**Calculated values: distance to the site's neighbours and change in volume per atom of point defects in crystals that contain germanium**

For 17 point defects in crystals that contain germanium, the table gives the distance to the site's neighbours and change in volume per atom as calculated with PBEsol in VASP.

| crystal | crystal structure | defect | mean distance to neighbours (Å) | change in volume (%) |
|---|---|---|---|---|
| ZnGeO3 | R3c | 12.5% Bi | 2.2391 | 4.49 |
| Si5GeC4 | Imm2 | 25% B | 2.0107 | 3.76 |
| Si3GeSn2 | P3m1 | 25% Bi | 2.8230 | 3.40 |
| Si6GeC5 | Pmm2 | 10% B | 1.9686 | 2.20 |
| W5Si8Ge2 | I4mm | 20% Nb | 2.6855 | 1.35 |
| Co3Pt5Si7Ge | Pm | 14.3% Al | 2.5522 | 1.03 |
| ZnGeN2 | R3m | Ga-doped, cell of 28 atoms | 1.9362 | 0.93 |
| TiGe2 | Fddd | 8.33% Hf | 2.8085 | 0.92 |
| Ti8Si7Ge | Fmmm | Ga-doped, cell of 32 atoms | 2.7437 | 0.47 |
| Si3GeSn4 | R3m | Sb-doped, +1% biaxial strain in the (0001) plane, cell of 32 atoms | 2.7138 | 0.26 |
| Si6GeSn4C | Pm | 8.33% Al | 2.4436 | 0.07 |
| Ge3Sn | P-4m2 | 4.17% Al | 2.4937 | -0.02 |
| Al3Pd4Ge | R3 | Ga-doped, cell of 32 atoms | 2.6154 | -0.27 |
| Si7Ge | P-42m | P-doped, +2.4% biaxial strain in the (001) plane, cell of 32 atoms | 2.3704 | -1.36 |
| GeSn | C2/m | 16.7% Si, +4.5% biaxial strain in the (010) plane | 2.9097 | -1.68 |
| GeO2 | P4_2/mnm | Si-doped, cell of 24 atoms | 1.8142 | -2.15 |
| SiGe2Sn | R3m | 6.25% C | 2.1854 | -3.67 |

In the table, the largest distance to the site's neighbours belongs to GeSn with 16.7% Si (2.9097 Å) and the smallest distance to the site's neighbours to Si-doped GeO2 (1.8142 Å). The data show no clear connection between the change in volume per atom and the distance to the site's neighbours. The 3 crystals that contain carbon have a mean distance to the site's neighbours of 2.1410 Å, the others one of 2.4922 Å. With almost equal change in volume per atom (0.93 % vs. 0.92 %), Ga-doped ZnGeN2 and TiGe2 with 8.33% Hf still differ clearly in distance to the site's neighbours (1.9362 Å vs. 2.8085 Å).